Values of density, volume per atom and band gap for 8 crystals of space group I-4m2 that contain oxygen follow. They were calculated with PBE in VASP 6.6.1. The mean atomic mass requires no calculation, only the formula. Band gaps calculated with PBE are usually smaller than measured ones. As is usual for PBE, volumes are slightly overestimated and densities slightly underestimated.

<table>
<tr><th>crystal</th><th>density (g/cm³)</th><th>mean atomic mass (u)</th><th>volume per atom (Å³)</th><th>band gap (eV)</th></tr>
<tr><td>ZrWO4</td><td>7.20</td><td>56.51</td><td>13.0</td><td>0.00</td></tr>
<tr><td>HfGe2SnO8</td><td>6.64</td><td>47.54</td><td>11.9</td><td>2.11</td></tr>
<tr><td>HfNbGe2O8</td><td>6.41</td><td>45.39</td><td>11.8</td><td>0.00</td></tr>
<tr><td>CdCo2O3</td><td>5.81</td><td>46.38</td><td>13.3</td><td>0.00</td></tr>
<tr><td>YAgSO</td><td>5.55</td><td>61.21</td><td>18.3</td><td>0.00</td></tr>
<tr><td>MnO</td><td>4.63</td><td>35.47</td><td>12.7</td><td>0.00</td></tr>
<tr><td>Ti2SiSnO8</td><td>4.61</td><td>30.88</td><td>11.1</td><td>2.23</td></tr>
<tr><td>VAlO4</td><td>3.77</td><td>23.65</td><td>10.4</td><td>0.56</td></tr>
</table>

In most cases a crystal with a higher mean atomic mass also has a larger volume per atom. The trend does not hold for ZrWO4 and CdCo2O3. ZrWO4 has the higher mean atomic mass, 56.51 u against 46.38 u, but its volume per atom is smaller, 13.0 Å³ against 13.3 Å³.